Using PBE as implemented in VASP, we obtain the band gap, formation energy, effective electron mass and effective hole mass of 12 crystals of space group Cmc2_1, shown in the table.

```
crystal	band gap (eV)	formation energy (eV/atom)	electron mass (mₑ)	hole mass (mₑ)
TaBiO4	2.5	-2.240	0.819	1.445
SiAs2O5	3.1	-1.703	0.635	2.572
Sr2YInTe5	0.8	-1.245	0.199	0.364
Zn3SO2	1.2	-1.185	0.152	0.464
ZnGeO2	1.3	-1.160	0.355	0.718
Al3AsN2	1.9	-0.927	0.343	0.893
Cs2TeSe2	0.8	-0.862	0.530	1.613
K3BiS4	1.2	-0.758	0.988	1.465
CsKTe3	0.4	-0.722	0.630	0.977
Zn2CdTe3	0.9	-0.455	0.071	0.195
GaIn2P3	0.8	-0.284	0.064	0.168
In2BN3	0.8	-0.109	0.153	0.902
```

The data show a broad trend in which the effective hole mass is larger where the effective electron mass is larger. Compared with Cs2TeSe2, TaBiO4 has a larger effective electron mass (0.819 mₑ against 0.530 mₑ) but a smaller effective hole mass (1.445 mₑ against 1.613 mₑ), contrary to the trend.

Another exception involves ZnGeO2 and In2BN3. The effective electron mass of ZnGeO2 is larger, at 0.355 mₑ compared with 0.153 mₑ, but its effective hole mass of 0.718 mₑ is smaller than the 0.902 mₑ of In2BN3. The effective hole mass ranges from 0.168 mₑ for GaIn2P3 to 2.572 mₑ for SiAs2O5.

PBE usually underestimates band gaps relative to measurement.